Calculated formation energy, elastic constant C33 and volume per atom for crystals that contain barium

What follows is a table of formation energy, elastic constant C33 and volume per atom for 7 crystals that contain barium, computed with SevenNet-l3i5 in SevenNet. As with any calculation of this kind, it is not clear from these results whether all of these crystals can be made. Some have never been made.

| crystal | structure | formation energy (eV/atom) | C33 (GPa) | volume per atom (Å³) |
|---|---|---|---|---|
| BaPbF4 | R-3m | -3.175 | 93 | 19.3 |
| BaZrAl2O6 | P4/mmm | -2.841 | 348 | 10.8 |
| Ba2NbInO6 | P4/mmm | -2.501 | 195 | 15.0 |
| Ba3CdP2O | P4/mmm | -1.240 | 96 | 32.7 |
| BaTiSe3 | P3m1 | -1.222 | 58 | 27.5 |
| Ba2CuSe3 | P-6 | -1.144 | 47 | 39.8 |
| BaRuBi2 | I4/mmm | -0.349 | 47 | 32.5 |

For BaPbF4 the formation energy is -3.175 eV/atom, the lowest in the set, whereas BaRuBi2 reaches -0.349 eV/atom, the highest. Mostly, the crystals with a higher formation energy show a lower elastic constant C33. Not every crystal follows the trend. For Ba2NbInO6 the formation energy is -2.501 eV/atom, higher than the -3.175 eV/atom of BaPbF4, and still its elastic constant C33 (195 GPa) is higher than that of BaPbF4 (93 GPa).